We calculated the formation energy, lattice parameter a and Fermi velocity of 6 crystals with the Heusler structure that contain antimony with LDA, using VASP. The results are collected in the table.

```
crystal  formation energy (eV/atom)  a (Å)  mean Fermi velocity (×10⁵ m/s)
Li2AgSb                       -0.44   6.37                            6.79
HfNi2Sb                       -0.46   6.15                            6.58
ZrNi2Sb                       -0.49   6.19                            6.18
MnNi2Sb                       -0.03   5.90                            4.72
TiNi2Sb                       -0.42   6.00                            3.89
ScNi2Sb                       -0.62   6.11                            3.81
```

Crystals with a higher Fermi velocity mostly had a larger lattice parameter a as well, though not in every case. MnNi2Sb and ScNi2Sb went against the tendency. The Fermi velocity was higher for MnNi2Sb (4.72 ×10⁵ m/s) than for ScNi2Sb (3.81 ×10⁵ m/s), while the lattice parameter a of MnNi2Sb (5.90 Å) was smaller than that of ScNi2Sb (6.11 Å). The Fermi velocity rose steadily along TiNi2Sb 3.89 ×10⁵ m/s, ZrNi2Sb 6.18 ×10⁵ m/s, HfNi2Sb 6.58 ×10⁵ m/s, a series in which one element was replaced by the next one down its group.